We used GPAW 26.7.0 with rSCAN to calculate the mean nearest-neighbour distance and lattice parameter b of 8 crystals of space group Pm. The table shows what came out.

| crystal | mean nearest-neighbour distance (Å) | b (Å) |
|---|---|---|
| Al2Ga2Sb2AsP | 2.474 | 4.146 |
| GaIn3SbP3 | 2.510 | 4.194 |
| Ga4TeSeS2 | 2.388 | 3.844 |
| Ga2In2Sb2AsP | 2.541 | 4.282 |
| AlGa2InP4 | 2.387 | 3.931 |
| AlGa2BN4 | 1.749 | 3.014 |
| Al2Ga2AsP3 | 2.381 | 3.908 |
| Ni3PdSi4 | 2.300 | 3.382 |

Crystals with a larger mean nearest-neighbour distance mostly also have a larger lattice parameter b. One case that goes against this is Ga4TeSeS2 compared with AlGa2InP4. With a mean nearest-neighbour distance of 2.388 Å against 2.387 Å, Ga4TeSeS2 has the larger mean nearest-neighbour distance, but its lattice parameter b of 3.844 Å is smaller than the 3.931 Å of AlGa2InP4. The largest mean nearest-neighbour distance we found belongs to Ga2In2Sb2AsP, at 2.541 Å. The smallest belongs to AlGa2BN4, at 1.749 Å.